**Calculated density of states near the Fermi level, net spin moment per atom and degree of spin polarisation near the Fermi level for crystals that contain selenium**

This table contains calculated values of density of states near the Fermi level, net spin moment per atom and degree of spin polarisation near the Fermi level for 8 crystals that contain selenium. The calculations used LDA and were carried out in VASP. Atomic positions and cell parameters were taken from a preceding rVV10 relaxation. The mean atomic mass follows from the chemical formula and is therefore not an output of the calculations.

```
crystal,structure,DOS within 0.2 eV of the Fermi level (states/eV per atom),net moment per atom (μB),degree of spin polarisation (%),mean atomic mass (u)
VFeSe2S2,P-6m2,0.78,0.3,5.63,54.81
FeSbSe2S2,P-6m2,0.60,0.3,32.39,66.61
VPtSe2S2,C2/m,0.46,0.2,59.68,78.01
VSe2,CdI2 type,0.77,0.1,0.50,69.63
TaFeSe2S2,P-6m2,0.70,0.2,13.39,76.48
Mn2SbPSe6,R3,0.51,0.8,36.30,73.64
NbFeSe2S2,P-6m2,0.74,0.2,13.77,61.80
ReSnSe2S2,Cm,0.68,0.1,7.63,87.83
```

Crystals with a higher degree of spin polarisation near the Fermi level mostly have a lower density of states near the Fermi level. NbFeSe2S2 and ReSnSe2S2 deviate from this tendency. NbFeSe2S2 has the higher degree of spin polarisation near the Fermi level of the two (13.77 % against 7.63 %), yet its density of states near the Fermi level is higher than that of ReSnSe2S2 (0.74 states/eV per atom against 0.68 states/eV per atom). Degree of spin polarisation near the Fermi level ranges from 0.50 % for VSe2 to 59.68 % for VPtSe2S2. For VFeSe2S2 5.63 %, NbFeSe2S2 13.77 %, TaFeSe2S2 13.39 %, which differ only in one element from successive periods of the same group, the degree of spin polarisation near the Fermi level follows no single trend.